Results for films with (001) faces that contain titanium: mean nearest-neighbour distance and density of states near the Fermi level

With Quantum ESPRESSO 7.5, the mean nearest-neighbour distance and density of states near the Fermi level were computed at the PBEsol level for 17 films with (001) faces that contain titanium, which are collected in the following table.

```
crystal         crystal structure                    film  mean nearest-neighbour distance (Å)  DOS within 0.2 eV of the Fermi level (states/eV per atom)
Li2TiInO4(001)                  –  8 Å, In at the surface                                1.977                                                       0.23
LiTiO2(001)              I4_1/amd                   8.4 Å                                1.999                                                       0.23
Ti3V2C5(001)                    –  11 Å, V at the surface                                2.029                                                       0.29
TiN(001)                rock salt                  10.5 Å                                2.059                                                       0.42
HfTi4N5(001)                 Immm                  15.1 Å                                2.065                                                       0.45
Ti3CN2(001)                  Immm                  18.0 Å                                2.079                                                       0.36
HfTi2N3(001)                 Immm                  13.7 Å                                2.099                                                       0.36
TiC(001)                rock salt                  10.7 Å                                2.110                                                       0.16
TiTaC2(001)                     –  9 Å, Ti at the surface                                2.117                                                       0.27
TiNiSi(001)                  Pnma                  13.9 Å                                2.373                                                       0.69
TiSi(001)                    Pnma                   7.4 Å                                2.441                                                       1.04
Ti4VSi3(001)                    –  10 Å, V at the surface                                2.474                                                       0.87
HfTiSi4(001)                 P2/c                   8.4 Å                                2.514                                                       0.54
TiSi2(001)                   Fddd                   6.4 Å                                2.529                                                       0.87
TiRuGe(001)                P4/nmm                  18.2 Å                                2.581                                                       0.45
TiAu4(001)                   I4/m                   5.9 Å                                2.780                                                       0.93
Ti(001)                       fcc                  16.2 Å                                2.807                                                       1.93
```

The highest density of states near the Fermi level in the table is found for Ti(001) (1.93 states/eV per atom), the lowest for TiC(001) (0.16 states/eV per atom). The mean nearest-neighbour distance and the density of states near the Fermi level largely increase together: the higher the density of states near the Fermi level, the larger the mean nearest-neighbour distance in most cases. An exception to this tendency is Ti3V2C5(001): its density of states near the Fermi level is higher than that of TiC(001) (0.29 states/eV per atom against 0.16 states/eV per atom), yet its mean nearest-neighbour distance is smaller (2.029 Å against 2.110 Å). A further exception is found for TiN(001) and TiTaC2(001): the density of states near the Fermi level of TiN(001) is higher (0.42 states/eV per atom against 0.27 states/eV per atom), yet its mean nearest-neighbour distance is smaller (2.059 Å against 2.117 Å).